The following table reports the surface energy, band gap and ionisation energy of 18 films that contain sulfur. All values were computed at the PBEsol level with Quantum ESPRESSO.

```
crystal           crystal structure    film  surface energy (J/m²)  band gap (eV)  ionisation energy (eV)
Na2PS3(110)                    C2/m   5.6 Å                   0.18           2.92                     5.0
HgS(10-10)                 wurtzite  10.8 Å                   0.21           0.41                     5.5
Pb2SeS(11-20)                  P3m1   4.2 Å                   0.27           1.28                     4.8
Pb4TeSe2S(100)               I4/mmm   9.2 Å                   0.27           0.34                     4.2
GeSnSeS(110)                 Pmc2_1  14.6 Å                   0.32           0.74                     4.8
Zn3HgS4(11-20)                 P3m1   7.7 Å                   0.33           1.85                     6.0
CdS(110)                zinc blende   4.2 Å                   0.36           2.05                     5.9
Zn2SeS(010)                  Pmc2_1   6.7 Å                   0.38           1.84                     5.6
MgCd3Se3S(11-20)                R3m  10.6 Å                   0.39           1.54                     5.8
MgZn3CdS5(11-20)                R3m   3.9 Å                   0.40           2.73                     6.3
CuBS2(110)                    I-42d   7.0 Å                   0.44           1.41                     5.4
MgZn2CdS4(11-20)                R3m   7.8 Å                   0.45           2.36                     6.1
Mg5TeS4(100)                  I-4m2   8.3 Å                   0.52           1.84                     5.1
MgZn3S4(100)                 Pmn2_1   5.7 Å                   0.53           2.87                     6.2
ZnS(110)                zinc blende  13.3 Å                   0.53           2.31                     6.0
La2SO2(10-11)                 P-3m1   9.3 Å                   0.61           2.87                     4.9
SrCu2S2(101)                 I4/mmm  10.7 Å                   0.65           0.68                     4.5
SrCa4S5(11-20)                 R-3m   6.1 Å                   1.04           1.45                     4.0
```

Within this set, the surface energy does not vary in any consistent way with the band gap. For Na2PS3(110) and La2SO2(10-11), the band gap is almost equal (2.92 eV and 2.87 eV), but the surface energy is 0.18 J/m² and 0.61 J/m², respectively.